**Computed mean nearest-neighbour distance and band gap of selected crystals of space group Cm**

Using the unnamed code with r2SCAN, the mean nearest-neighbour distance and band gap of 9 crystals of space group Cm were calculated, and they are listed in the following table.

| crystal | mean nearest-neighbour distance (Å) | band gap (eV) |
|---|---|---|
| Al4CoPd4 | 2.51 | 0.00 |
| BaZr2PbO6 | 2.16 | 3.95 |
| La6MgIn | 3.39 | 0.00 |
| Zn3Ga3SbAs2S3 | 2.39 | 1.07 |
| Mg2CdHg3S6 | 2.50 | 0.96 |
| TaW3Si7Ge | 2.62 | 0.00 |
| Ga3InTe2S4 | 2.38 | 2.35 |
| Li2GeSe3 | 2.34 | 0.16 |
| Y2TiSiO7 | 1.80 | 4.83 |

Crystals with a larger band gap mostly have a smaller mean nearest-neighbour distance. The tendency does not hold for Zn3Ga3SbAs2S3 and Li2GeSe3. Although the band gap of Zn3Ga3SbAs2S3 is larger (1.07 eV against 0.16 eV), its mean nearest-neighbour distance is larger (2.39 Å against 2.34 Å).

The results say nothing about whether each crystal can be made. Some of them have been described only on paper.